The table below lists the minimum direct gap, electron affinity and mean nearest-neighbour distance of 12 films that contain cadmium, all calculated with PBEsol in the unnamed plane-wave code.

```
crystal          crystal structure                   film  minimum direct gap (eV)  electron affinity (eV)  mean nearest-neighbour distance (Å)
Mg2CdSeS2(100)              Cmc2_1                 18.5 Å                    2.446                    3.75                               2.4519
Cd2Ge2As3N(110)                  –  8 Å, N at the surface                    0.658                    4.44                               2.2107
CdSiN2(010)                 Pna2_1                 13.3 Å                    1.831                    4.21                               1.8447
CdO(10-10)                wurtzite                 15.7 Å                    0.166                    5.50                               2.1464
CdS(10-10)                wurtzite                  3.6 Å                    1.975                    3.77                               2.4377
Mg2ZnCd2S5(100)               Imm2                  8.0 Å                    2.242                    3.91                               2.3854
CdSnO3(11-20)                  R-3                 11.0 Å                    1.125                    5.74                               2.0693
TiCdCu2S4(100)               I-42m                  8.2 Å                    0.766                    5.54                               2.2356
ZnCdSe2(11-20)                 R3m                  8.3 Å                    1.583                    4.14                               2.4514
MgCd3Te4(11-20)                R3m                  4.6 Å                    2.183                    3.33                               2.7324
Mg2ZnCdSe4(100)              I-42m                  5.9 Å                    0.832                    4.92                               2.4262
CdHgS2(100)                 Pna2_1                  7.2 Å                    1.108                    4.62                               2.4503
```

- The largest mean nearest-neighbour distance in the table belongs to MgCd3Te4(11-20) (2.7324 Å). The smallest mean nearest-neighbour distance belongs to CdSiN2(010) (1.8447 Å).
- There is a general tendency for the mean nearest-neighbour distance to be smaller in crystals whose electron affinity is larger.
- Exceptions exist. Take TiCdCu2S4(100): its electron affinity, 5.54 eV, is larger than that of CdSiN2(010), 4.21 eV. Yet its mean nearest-neighbour distance, 2.2356 Å, is larger than that of CdSiN2(010), 1.8447 Å.
- CdSiN2(010) and ZnCdSe2(11-20) have nearly the same electron affinity (4.21 eV and 4.14 eV), but their mean nearest-neighbour distance differs clearly: 1.8447 Å against 2.4514 Å.